## Calculated formation energy, mean nearest-neighbour distance and band gap of crystals of space group Pm-3m

Calculations with LDA in SIESTA were carried out for 9 crystals of space group Pm-3m. The table gives the resulting formation energy, mean nearest-neighbour distance and band gap.

```
crystal   formation energy (eV/atom)  mean nearest-neighbour distance (Å)  band gap (eV)
Ba3SrF8                       -4.322                                2.528          6.409
Sr4SO3                        -2.831                                2.674          2.475
Li3BrO                        -2.055                                2.111          4.436
CaMg3Se4                      -1.519                                2.770          1.476
Ca3SnTe4                      -1.388                                3.131          0.422
Cd4SO3                        -1.121                                2.410          0.000
HfIn3N4                       -0.593                                2.318          0.000
Hf3AlC                        -0.541                                2.373          0.000
ScGe4Sn3                      -0.007                                2.826          0.000
```

There is a general tendency for the band gap to be smaller in crystals whose formation energy is higher. The tendency does not hold for Li3BrO and Sr4SO3. Although the formation energy of Li3BrO is higher (-2.055 eV/atom, compared with -2.831 eV/atom), its band gap of 4.436 eV is larger than the 2.475 eV of Sr4SO3.